Results for crystals of space group I4/mmm: longitudinal speed of sound, c-axis Drude plasma energy, elastic constant C44 and Poisson's ratio

The table lists the longitudinal speed of sound, c-axis Drude plasma energy, elastic constant C44 and Poisson's ratio of 7 crystals of space group I4/mmm, calculated with r2SCAN in the unnamed code.

| crystal | longitudinal speed of sound (km/s) | c-axis Drude plasma energy (eV) | C44 (GPa) | Poisson's ratio |
|---|---|---|---|---|
| Ti2MoCN2 | 9.250 | 2.23 | 146.5 | 0.247 |
| TaGa3 | 5.030 | 2.43 | 80.1 | 0.237 |
| WSi2 | 7.195 | 2.92 | 220.8 | 0.155 |
| HfTi2CN2 | 8.039 | 6.59 | 188.6 | 0.206 |
| HfTa2C3 | 6.613 | 7.19 | 200.3 | 0.206 |
| PtRhIr2 | 5.300 | 8.51 | 206.4 | 0.278 |
| PtRhRu2 | 6.099 | 9.01 | 225.6 | 0.252 |

The elastic constant C44 and the c-axis Drude plasma energy broadly increase together across the table. The trend does not hold for WSi2 against HfTa2C3. Although WSi2 has a higher elastic constant C44, 220.8 GPa compared with 200.3 GPa, its c-axis Drude plasma energy of 2.92 eV is lower than the 7.19 eV of HfTa2C3. No crystal in the table exceeds the c-axis Drude plasma energy of PtRhRu2, which is 9.01 eV. None falls below that of Ti2MoCN2, which is 2.23 eV.